### Calculated effective electron mass and mean nearest-neighbour distance of crystals of space group I-4

Listed below are 9 crystals of space group I-4 together with their effective electron mass and mean nearest-neighbour distance. Each value comes from a calculation with r2SCAN in the unnamed plane-wave code.

```
crystal      electron mass (mₑ)  mean nearest-neighbour distance (Å)
InAg2BS4                   0.20                                2.165
CaMgGaAgSe4                0.20                                2.525
AlAgSiS4                   0.36                                2.212
Li2InBS4                   0.44                                2.137
AgSiBO4                    0.50                                1.624
ZrZnCu2Se4                 0.59                                2.447
AlAgSiTe4                  0.49                                2.591
CaMgSi2P4                  0.40                                2.354
AlAgSiSe4                  0.23                                2.361
```

Moving one element down its group does not change the effective electron mass in one direction here: AlAgSiS4 0.36 mₑ, AlAgSiSe4 0.23 mₑ, AlAgSiTe4 0.49 mₑ. The mean nearest-neighbour distance does not follow the effective electron mass in any clear way across this set.